Calculated density and volume per atom of crystals that contain tin

Below are 9 crystals that contain tin. Their density and volume per atom were calculated using SevenNet-l3i5 as implemented in SevenNet 0.13.0. Unlike the other columns, the mean atomic mass comes straight from the formula rather than from the calculations.

\begin{tabular}{lrrr}
\hline
crystal & density (g/cm³) & volume per atom (Å³) & mean atomic mass (u) \\
\hline
MgSnO3 (R-3) & 5.40 & 11.74 & 38 \\
TiSnS4 (Imma) & 3.61 & 22.59 & 49 \\
Si3Sn (P2/m) & 3.55 & 23.71 & 51 \\
SrSnO3 (Imma) & 6.13 & 13.79 & 51 \\
Mg2Sn (antifluorite) & 3.51 & 26.36 & 56 \\
SiSn6O8 (P6\_3mc) & 5.02 & 19.13 & 58 \\
ZrHf2SnO8 (R3m) & 8.62 & 11.16 & 58 \\
TaRuSn2O6 (Fm-3m) & 7.84 & 13.03 & 62 \\
NiAuSn4 (P4/mmm) & 8.54 & 23.67 & 122 \\
\hline
\end{tabular}

On the whole, the volume per atom is smaller where the density is higher. Compare NiAuSn4 and MgSnO3: 8.54 g/cm³ against 5.40 g/cm³ for the density, but 23.67 Å³ against 11.74 Å³ for the volume per atom, so the volume per atom of NiAuSn4 is larger despite its higher density. With a mean atomic mass of 122 u against 38 u for MgSnO3, NiAuSn4 ends up denser even though each atom occupies more room.